Listed here are 12 crystals that contain sodium together with their minimum direct gaps, which were computed with revTPSS using VASP 6.6.1. Each structure entered these calculations after a prior relaxation with PBE. The mean atomic mass listed in the table is not a result of the calculations but follows directly from the chemical formula.

| crystal | structure | mean atomic mass (u) | minimum direct gap (eV) |
|---|---|---|---|
| NaAuBr3 | C2/m | 91.9 | 0.384 |
| K2Na3Ag3Se4 | Cm | 65.6 | 1.142 |
| NaBiS2 | Fdd2 | 74.0 | 1.403 |
| NaAg4I5 | C2/m | 108.9 | 1.518 |
| NaBiS2 | R-3m | 74.0 | 1.706 |
| NaS | P-62m | 27.5 | 1.933 |
| NaLaMgMoO6 | F-43m | 37.8 | 1.981 |
| Na2Hf2O5 | P4/mmm | 53.7 | 2.598 |
| NaZr2BiO6 | P4mm | 51.0 | 2.863 |
| NaBiCl2F2 | P4mm | 56.8 | 2.890 |
| NaLiTaNbO6 | R3 | 40.0 | 3.284 |
| NaYF4 | R-3m | 31.3 | 7.089 |

At one end of the range stands NaYF4, whose minimum direct gap of 7.089 eV is the largest in the table, and at the other end NaAuBr3, with 0.384 eV. In general, a higher mean atomic mass goes along with a smaller minimum direct gap in this set. The tendency does not hold for every pair. NaBiCl2F2 has the higher mean atomic mass (56.8 u against 27.5 u for NaS), yet its minimum direct gap of 2.890 eV is larger than that of NaS, at 1.933 eV.